# Results for crystals of three elements: band gap and volume per atom

This table contains band gap and volume per atom of 10 crystals of three elements, computed at the PBE level with the unnamed plane-wave code.

| crystal | structure | band gap (eV) | volume per atom (Å³) |
|---|---|---|---|
| ZrTi3O8 | Cmmm | 1.9 | 11.2 |
| Cd2HgS3 | C2 | 1.1 | 24.1 |
| AlB2N3 | I4/mmm | 0.9 | 6.7 |
| Pb4Te3Se | Pm-3m | 0.2 | 34.2 |
| Sn3SeS2 | I4/mmm | 0.1 | 26.0 |
| SrAlO4 | P4/mmm | 0.0 | 13.1 |
| RuWO4 | Cm | 0.0 | 11.2 |
| AlGa3N2 | P4/mmm | 0.0 | 18.8 |
| BeAlS3 | P6/mmm | 0.0 | 20.7 |
| As2CO3 | Pmmm | 0.0 | 19.3 |

In these data, the volume per atom gives no clear indication of the band gap.